We calculate the effective hole mass, mean nearest-neighbour distance and band gap of 6 crystals of space group C2. We use r2SCAN and run the calculations in the unnamed plane-wave code. The table below shows the results.

```
crystal,hole mass (mₑ),mean nearest-neighbour distance (Å),band gap (eV)
Mg2Cd2HgTe3Se2,0.31,2.67,1.4
In2Ag2TeSe3,0.16,2.65,0.4
Mg3ZnTe2Se2,0.54,2.57,2.6
YSc4InN6,0.48,2.26,1.1
YSc2Al2GaN6,0.47,2.09,1.5
Ga3In2N5,0.27,1.99,1.0
```

The mean nearest-neighbour distance of Mg2Cd2HgTe3Se2 is 2.67 Å. This is the largest value here. The smallest value belongs to Ga3In2N5, at 1.99 Å. In this table the mean nearest-neighbour distance and the effective hole mass show no clear relation.